I ran WC calculations in SIESTA 5.4.2 for 14 crystals that contain magnesium. The table gives the resulting minimum optical phonon frequency and band gap for each of them.

```
crystal                    min. optical phonon at Γ (cm⁻¹)  band gap (eV)
MgHfN2 (I4_1/amd)                                   130.10            0.7
Mg2SnO4 (spinel)                                    141.19            1.8
MgHgSe2 (P3m1)                                       35.70            0.4
CaMgAsI (Pmm2)                                       19.36            1.1
MgHgSn2As4 (I-4)                                     35.05            0.0
MgS (P6_3mc)                                         67.81            3.3
MgAuF3 (cubic perovskite)                            89.72            0.0
MgCdS2 (R3m)                                         62.63            1.9
MgHgTe2 (P3m1)                                       28.19            0.5
MgSi2 (CdI2 type)                                   137.66            0.0
Li2MgPb (P6_3/mmc)                                   26.65            0.0
Mg3HgF8 (C2/m)                                       53.31            3.5
MgHfSi (P6_3/mmc)                                    99.94            0.0
Mg2ZrO4 (spinel)                                    154.29            4.5
```

I find no clear connection between band gap and minimum optical phonon frequency among these crystals. No crystal in the table has a minimum optical phonon frequency above that of Mg2ZrO4 (154.29 cm⁻¹) or below that of CaMgAsI (19.36 cm⁻¹).